The table lists density and band gap for 12 crystals that contain selenium. All values were calculated with r2SCAN+SOC in the unnamed plane-wave code.

```
crystal	structure	density (g/cm³)	band gap (eV)
AlWSe2S2	Cmmm	5.8	0.00
NiTeSe	P3m1	7.1	0.00
BeCu2SiSeS3	Cm	4.1	1.59
CdPtTeSe	P4/mmm	9.6	0.00
ZnAlSeN	R3m	4.9	0.00
PdTeSe	P3m1	7.7	0.00
ZnSe	wurtzite	5.3	1.80
CdPbSe2	P4/mmm	7.6	0.00
MgCu2SiSe4	I-42m	4.7	1.20
Hg3SeS2	Imm2	7.7	0.00
PtTeSe	P3m1	9.3	0.00
Zn6Te5Se	C2/m	6.7	0.00
```

The band gap and the density tend to move in opposite directions in this table. The tendency fails for ZnSe and MgCu2SiSe4. The band gap is 1.80 eV for ZnSe and 1.20 eV for MgCu2SiSe4. The density is 5.3 g/cm³ for ZnSe and 4.7 g/cm³ for MgCu2SiSe4, so that of ZnSe is higher. The 5 crystals that contain tellurium have a mean density of 8.1 g/cm³. For the others the mean is 5.7 g/cm³. At 9.6 g/cm³, CdPtTeSe has the highest density in the table. At the other end stands BeCu2SiSeS3, with 4.1 g/cm³. The series NiTeSe 7.1 g/cm³, PdTeSe 7.7 g/cm³, PtTeSe 9.3 g/cm³ differs in one element only, taken from one group. Each step down raises the density.

Calculations of this kind do not show whether all of these crystals can be made. Some of them exist only on paper.